Table of gap between filled and empty levels and maximum atomic spin moment for point defects in crystals that contain nitrogen

This table holds the gap between filled and empty levels and maximum atomic spin moment that I calculated for 11 point defects in crystals that contain nitrogen. The calculations were done with r2SCAN in VASP. The geometries had been relaxed with LDA before I ran these calculations.

\begin{tabular}{lrrrr}
\hline
crystal & crystal structure & defect & gap between filled and empty levels (eV) & max. spin moment of an atom (μB) \\
\hline
Si2GeN4 & R3m & In-doped, cell of 28 atoms & 0.000 & 0.16 \\
Si5GeN8 & I-4 & Bi-doped, cell of 28 atoms & 0.225 & 0.15 \\
Mg2SiSnN4 & I-4 & Mg-on-Si antisite, cell of 32 atoms & 0.000 & 0.27 \\
GaAl3N4 & P3m1 & Al vacancy (site 1 of 3), cell of 31 atoms & 0.451 & 0.51 \\
Ga2InN3 & P3m1 & Fe-doped, cell of 24 atoms & 0.677 & 3.87 \\
Ge3N4 & Fd-3m & Ga-doped, cell of 28 atoms & 0.000 & 0.09 \\
AlBN2 & P-4m2 & Al vacancy, −1.2\% biaxial strain in the (001) plane, cell of 63 atoms & 0.000 & 0.19 \\
Si3Ge3N8 & Pm & Ga-doped, cell of 28 atoms & 0.000 & 0.20 \\
ScAlN2 & R3m & Si-doped, cell of 28 atoms & 0.904 & 0.22 \\
GaAlN2 & P3m1 & Ga vacancy, cell of 35 atoms & 0.366 & 0.46 \\
NaCNO & R3m & Hg-doped, cell of 32 atoms & 0.392 & 0.42 \\
\hline
\end{tabular}

The 4 crystals that contain germanium have a mean gap between filled and empty levels of 0.056 eV. The others have a mean of 0.399 eV. In most cases I see a larger maximum atomic spin moment go along with a larger gap between filled and empty levels. This does not hold for Bi-doped Si5GeN8 and the Mg-on-Si antisite in Mg2SiSnN4. Although Bi-doped Si5GeN8 has the larger gap between filled and empty levels (0.225 eV against 0.000 eV), its maximum atomic spin moment of 0.15 μB is smaller than that of the Mg-on-Si antisite in Mg2SiSnN4, 0.27 μB.